# Band gap, mean nearest-neighbour distance and effective hole mass of crystals of four elements

For 9 crystals of four elements we calculated band gap, mean nearest-neighbour distance and effective hole mass with vdW-DF-C09, using SIESTA 5.4.2, and collected the results in the table.

| crystal | structure | band gap (eV) | mean nearest-neighbour distance (Å) | hole mass (mₑ) |
|---|---|---|---|---|
| TiSiN2O | Cc | 2.55 | 1.72 | 2.03 |
| Y2ScAlO6 | R-3 | 4.38 | 1.99 | 0.94 |
| MgZn2CdO4 | Pm | 0.86 | 1.99 | 0.52 |
| Ca2TiGeN4 | I-4 | 2.67 | 2.03 | 1.67 |
| YAl3P2N2 | Cm | 0.74 | 2.08 | 0.51 |
| SnPbSeS | Amm2 | 0.58 | 2.76 | 0.12 |
| Bi4SeS3Cl4 | Pm | 1.57 | 2.79 | 0.65 |
| InBiTeSe2 | R3m | 0.31 | 2.90 | 0.30 |
| MgPb2TeSe2 | P-3m1 | 0.51 | 2.98 | 0.21 |

No crystal here exceeds the mean nearest-neighbour distance of MgPb2TeSe2, which is 2.98 Å, and none falls below that of TiSiN2O, which is 1.72 Å. There is a tendency for the band gap to be smaller in crystals whose mean nearest-neighbour distance is larger. Bi4SeS3Cl4 and YAl3P2N2 go against this. The mean nearest-neighbour distance is 2.79 Å for Bi4SeS3Cl4 and 2.08 Å for YAl3P2N2, while the band gap is 1.57 eV for Bi4SeS3Cl4 and 0.74 eV for YAl3P2N2, so Bi4SeS3Cl4 has the larger band gap despite its larger mean nearest-neighbour distance.